Runs with PBEsol in the unnamed code give the basal-plane product of resistivity and mean free path and Debye temperature of 10 crystals that contain ruthenium shown below.

```
crystal	basal-plane product of resistivity and mean free path (×10⁻¹⁶ Ω m²)	elastic Debye temperature (K)
Ta2AlRu3 (P4/mmm)	8.704	358
NbGaRhRu (P4mm)	9.911	373
TiNb2Ru3 (P4/mmm)	8.179	378
Ti2TaRu3 (P4/mmm)	12.726	414
TiNbRu2 (P4/mmm)	9.016	418
TaAl3Ru2 (P4mm)	18.186	476
PtRu5 (R32)	9.114	499
Al3NiCuRu (P4mm)	9.715	508
AlRu2Si (P4/mmm)	8.868	558
Al2NiRu (P4/mmm)	10.568	558
```

The basal-plane product of resistivity and mean free path ranges from 8.179 ×10⁻¹⁶ Ω m² for TiNb2Ru3 to 18.186 ×10⁻¹⁶ Ω m² for TaAl3Ru2. Knowing the Debye temperature of a crystal here says little about its basal-plane product of resistivity and mean free path. The mean basal-plane product of resistivity and mean free path is 13.205 ×10⁻¹⁶ Ω m² for the 3 crystals that contain tantalum and 9.339 ×10⁻¹⁶ Ω m² for all others.